## Computed bulk modulus and cohesive energy for crystals of two elements

Listed below are 8 crystals of two elements together with their bulk modulus and cohesive energy. These values were obtained from r2SCAN calculations in the unnamed code. It should be kept in mind that the mean atomic mass follows from the composition and was not calculated.

| crystal | structure | bulk modulus (GPa) | mean atomic mass (u) | cohesive energy (eV/atom) |
|---|---|---|---|---|
| WB | Cmcm | 360 | 97.33 | 7.4 |
| Ta2H | C222 | 213 | 120.97 | 6.3 |
| ScPd3 | Pm-3m | 159 | 91.05 | 5.0 |
| SiS2 | Ibam | 6 | 30.74 | 4.3 |
| WP2 | Cmc2_1 | 197 | 81.93 | 5.3 |
| Li2O | antifluorite | 87 | 9.96 | 4.0 |
| WP2 | C2/m | 196 | 81.93 | 5.3 |
| AlB2 | AlB2 type | 187 | 16.20 | 5.4 |

The bulk modulus ranges from 6 GPa for SiS2 to 360 GPa for WB. A tendency is apparent: where the cohesive energy is higher, the bulk modulus is usually higher as well. The tendency is not followed by AlB2 and WP2 (Cmc2_1). Here AlB2 has the higher cohesive energy, 5.4 eV/atom compared with 5.3 eV/atom, while its bulk modulus of 187 GPa is lower than the value of 197 GPa for WP2 (Cmc2_1). Separating the 3 crystals that contain tungsten from the rest gives mean bulk moduli of 251 GPa and 130 GPa, respectively.